### Comparison of substitution energy and change in volume per atom across point defects in crystals that contain tin

This table collects the substitution energy and change in volume per atom of 14 point defects in crystals that contain tin. The values come from PET-OMat-S calculations carried out in UPET.

```
crystal,crystal structure,defect,substitution energy (eV),change in volume (%)
SiSn7,P-43m,"C-doped, cell of 32 atoms",2.58,-2.9
Si13Sn,R3,"B-doped, cell of 28 atoms",0.43,-2.9
SiGeSnN4,P2_1/m,"Ga-doped, cell of 28 atoms",-0.58,-2.0
Sn3N4,P6_3/m,"Ga-doped, cell of 28 atoms",0.01,-1.8
Zr2AuIrSn2,R3m,"Fe-doped, cell of 24 atoms",1.47,-1.1
Sn2PbSe2S,P3m1,"In-doped, cell of 24 atoms",0.33,-1.0
InCu4Au3Sn4,P4mm,"Pd-doped, cell of 24 atoms",-0.25,-1.0
MgZnSn2O6,R3,"Ga-doped, cell of 40 atoms",-0.20,-0.7
Cu2ZnSnS4,I-4,"Ta-doped, cell of 32 atoms",-0.71,-0.6
SnPb3S4,Cmmm,"In-doped, cell of 32 atoms",0.44,-0.6
Ti5Sn3,P6_3/mcm,"Bi-doped, cell of 32 atoms",0.63,0.5
TiSnPb2O6,P4mm,"In-doped, cell of 40 atoms",0.66,1.6
SiGe4Sn3,P3m1,"In-doped, cell of 32 atoms",-0.14,1.7
Si3SnO8,P2/m,"Sb-doped, cell of 48 atoms",4.53,2.5
```

Knowing the substitution energy of a crystal in this table says little about its change in volume per atom. All defects are taken as neutral, and their energies are for atoms exchanged with the pure elements.